## Results for crystals that contain scandium: density, formation energy and volume per atom

For 10 crystals that contain scandium, the density, formation energy and volume per atom were calculated with PET-OMat-S+D3(BJ), using UPET, and are collected in the table below.

```
crystal            density (g/cm³)  formation energy (eV/atom)  volume per atom (Å³)
Sc2Bi2Te3Se3 (Cm)              6.6                     -0.7472                28.457
ScInTeSe2 (R3m)                5.7                     -0.9191                25.868
Sc2GaInN4 (Pmm2)               6.1                     -1.0228                11.231
YScGa2N4 (P4mm)                6.0                     -1.0253                11.469
Sc2InN3 (C2/m)                 5.8                     -1.3549                11.708
Sc2InN3 (P-3m1)                5.8                     -1.3578                11.712
YSc2InN4 (I-4m2)               5.8                     -1.4637                12.442
Sc3InN4 (P2/m)                 5.5                     -1.5433                11.600
Sc3InN4 (Cmmm)                 5.5                     -1.5440                11.591
YSc6InN8 (C2/m)                5.1                     -1.7863                11.833
```

On the whole, the formation energy and the density rise together: where the formation energy is higher, the density is mostly higher too. Not every pair follows the tendency. ScInTeSe2 has the higher formation energy (-0.9191 eV/atom, compared with -1.0253 eV/atom for YScGa2N4), yet its density is lower (5.7 g/cm³, compared with 6.0 g/cm³). Of the crystals in the table, Sc2Bi2Te3Se3 has the highest formation energy (-0.7472 eV/atom) and YSc6InN8 has the lowest formation energy (-1.7863 eV/atom).